**Nitrogen vacancies in crystals that contain nitrogen: outward shift of the neighbours and maximum shift of a host atom**

The table lists outward shift of the neighbours and maximum shift of a host atom for 13 nitrogen vacancies in crystals that contain nitrogen, calculated with PBEsol in Quantum ESPRESSO.

```
crystal    crystal structure                                                                                      defect  mean outward shift of neighbours (Å)  max. shift of a host atom (Å)
V2N                    P-31m                                                   N vacancy (site 1 of 2), cell of 26 atoms                                  0.00                          0.038
ZrHfN2                P4/mmm                                         N vacancy (next to 4 Hf and 2 Zr), cell of 31 atoms                                  0.02                          0.043
Mg3NF3                 Pm-3m                                                                 N vacancy, cell of 27 atoms                                  0.05                          0.048
VMo3N4                 P-3m1                                          N vacancy (next to 3 Mo and 3 V), cell of 31 atoms                                  0.04                          0.073
ZrTi5N6                P-3m1                                                   N vacancy (site 2 of 3), cell of 47 atoms                                  0.07                          0.075
YSc5N6                  P2/m                                                   N vacancy (site 4 of 4), cell of 23 atoms                                  0.07                          0.081
HfTiCN                   R3m                                         N vacancy (next to 3 Hf and 3 Ti), cell of 31 atoms                                  0.05                          0.082
Si3N4                 P6_3/m                                                   N vacancy (site 1 of 2), cell of 27 atoms                                 −0.09                          0.095
Sc5GaN6                P-6m2                                                   N vacancy (site 4 of 4), cell of 35 atoms                                  0.07                          0.119
Y2Sc2InN5               C2/m                                          N vacancy (next to 2 Sc and 4 Y), cell of 29 atoms                                  0.08                          0.128
Si5GeN8                   Pm                                                   N vacancy (site 4 of 8), cell of 27 atoms                                 −0.08                          0.143
AlBN2                   P3m1  N vacancy (next to 1 Al and 3 B), −1% biaxial strain in the (0001) plane, cell of 35 atoms                                  0.08                          0.378
AlGaPN                  P3m1                                                                 N vacancy, cell of 35 atoms                                 −0.04                          0.549
```

Averaged over the 3 crystals that contain scandium, outward shift of the neighbours is 0.07 Å. Over the remaining crystals it is 0.01 Å. Maximum shift of a host atom and outward shift of the neighbours show no clear relation in this table.